Listed are 6 crystals of three elements and their volume per atom, formation energy and density. The calculations used PBE+D3(BJ) and were carried out in VASP 6.6.1.

| crystal | volume per atom (Å³) | formation energy (eV/atom) | density (g/cm³) |
|---|---|---|---|
| Au5HCl4 (I4/mmm) | 23.80 | 0.04 | 7.9 |
| Pt2TeSe3 (P2/m) | 20.91 | -0.37 | 10.0 |
| Mo4Te3S5 (Pm) | 19.84 | -0.68 | 6.5 |
| V2TeS3 (Imm2) | 18.10 | -0.81 | 5.0 |
| ZnSnO3 (R-3) | 11.67 | -1.62 | 6.6 |
| ZnGeS3 (R3c) | 18.09 | -0.40 | 4.3 |

Crystals with a larger volume per atom tend to have a higher formation energy as well. Not every crystal fits. Mo4Te3S5 has the larger volume per atom (19.84 Å³, against 18.09 Å³ for ZnGeS3) but the lower formation energy (-0.68 eV/atom, against -0.40 eV/atom). At one end of the volume per atom column stands Au5HCl4 with 23.80 Å³. At the other end stands ZnSnO3 with 11.67 Å³.